### Crystals that contain tin: formation energy and electronic permittivity

The 12 crystals that contain tin in the table are listed with their formation energy and electronic permittivity. These were obtained from calculations with LDA in VASP 6.6.1.

| crystal | structure | formation energy (eV/atom) | electronic relative permittivity |
|---|---|---|---|
| Ba2ZrSnO6 | Fm-3m | -3.1795 | 4.619 |
| Hf2SiSnO8 | I-4m2 | -3.1575 | 4.328 |
| BaSrTiSnO6 | Pmm2 | -3.0784 | 4.971 |
| HfSnO4 | Cmmm | -2.9952 | 4.482 |
| Ca2TiSnO6 | P4/mmm | -2.9864 | 4.966 |
| Zr2GeSnO8 | Immm | -2.8879 | 4.769 |
| TiSnO4 | I4_1md | -2.7170 | 5.877 |
| ScTaSn2O6 | P4/mmm | -2.5867 | 7.933 |
| MgSnO3 | R-3 | -2.4876 | 3.808 |
| Li2MoSnO6 | R-3 | -2.2804 | 5.686 |
| SnO2 | I4_1/amd | -1.9679 | 4.064 |
| GeSnO3 | Amm2 | -1.5798 | 5.355 |

The electronic permittivity does not follow the formation energy in any evident way in this table. The electronic permittivity ranges from 3.808 for MgSnO3 to 7.933 for ScTaSn2O6.